# Films that contain chromium compared by net spin moment per atom, surface energy and ionisation energy

The table below lists the net spin moment per atom, surface energy and ionisation energy of 8 films that contain chromium, as calculated with PBE in Quantum ESPRESSO.

| crystal | crystal structure | film | net moment per atom (μB) | surface energy (J/m²) | ionisation energy (eV) |
|---|---|---|---|---|---|
| CrO2(001) | P4_2/mnm | 4.4 Å | 0.4 | 1.461 | 6.4 |
| VCrO4(110) | Cmcm | 9.3 Å | 0.5 | 1.318 | 5.0 |
| NbCrO4(110) | I4_1md | 7.0 Å | 0.5 | 0.927 | 6.1 |
| Li2CrO3(001) | C2/c | 4.7 Å | 0.3 | 0.923 | 3.4 |
| LiCrSeS(11-20) | R3m | 7.2 Å | 0.8 | 0.746 | 4.6 |
| NaCrSeS(11-20) | R3m | 7.4 Å | 0.8 | 0.658 | 4.1 |
| CrAgS2(11-20) | R3m | 7.1 Å | 0.8 | 0.592 | 4.9 |
| Rb2KCrF6(110) | Fm-3m | 6.3 Å | 0.3 | 0.305 | 3.8 |

The highest surface energy in the table belongs to CrO2(001), at 1.461 J/m², and the lowest to Rb2KCrF6(110), at 0.305 J/m². By and large, surface energy and ionisation energy rise together in this table, with a higher surface energy usually meaning a higher ionisation energy. An exception is Li2CrO3(001): its surface energy is higher than that of CrAgS2(11-20) (0.923 J/m² against 0.592 J/m²), yet its ionisation energy is lower (3.4 eV against 4.9 eV). The surface energy of NbCrO4(110) (0.927 J/m²) is close to that of Li2CrO3(001) (0.923 J/m²). Their ionisation energy, however, differs clearly: 6.1 eV against 3.4 eV.